### The formation energy, mean nearest-neighbour distance and density of crystals of three elements

I ran PBE calculations in VASP for 9 crystals of three elements, and the table gives the formation energy, mean nearest-neighbour distance and density that came out of them. The mean atomic mass is given by the formula and does not depend on the calculations.

```
crystal            mean atomic mass (u)  formation energy (eV/atom)  mean nearest-neighbour distance (Å)  density (g/cm³)
ZnBe4Ag (F-43m)                    34.9                       0.016                               2.3573            5.542
TaWC2 (Fd-3m)                      97.2                      -0.211                               2.2091           14.867
Al4NiCu3 (Im-3m)                   44.7                      -0.301                               2.5629            5.723
GaInSe3 (R-3c)                     84.3                      -0.312                               2.6035            5.694
Co6MoSi6 (P6/mmm)                  47.5                      -0.472                               2.3631            6.790
Ta8C3N5 (Pmm2)                     97.1                      -0.800                               2.1906           14.627
MgHgO2 (Amm2)                      64.2                      -1.309                               2.1650            7.999
ZrTi4N5 (R-3m)                     35.3                      -1.710                               2.1481            5.797
MgV2O4 (Cmcm)                      27.2                      -2.343                               2.0056            4.688
```

Of all the crystals here, ZnBe4Ag has the highest formation energy (0.016 eV/atom), while MgV2O4 has the lowest (-2.343 eV/atom). As a tendency, the mean nearest-neighbour distance and the formation energy rise together in this table. The tendency does not hold for GaInSe3 and ZnBe4Ag. The mean nearest-neighbour distance of GaInSe3 is 2.6035 Å and that of ZnBe4Ag is 2.3573 Å, but the formation energy of GaInSe3, -0.312 eV/atom, is lower than the 0.016 eV/atom of ZnBe4Ag. The same kind of exception occurs with Co6MoSi6 and TaWC2. Although Co6MoSi6 has a larger mean nearest-neighbour distance (2.3631 Å, versus 2.2091 Å for TaWC2), its formation energy is lower, namely -0.472 eV/atom versus -0.211 eV/atom.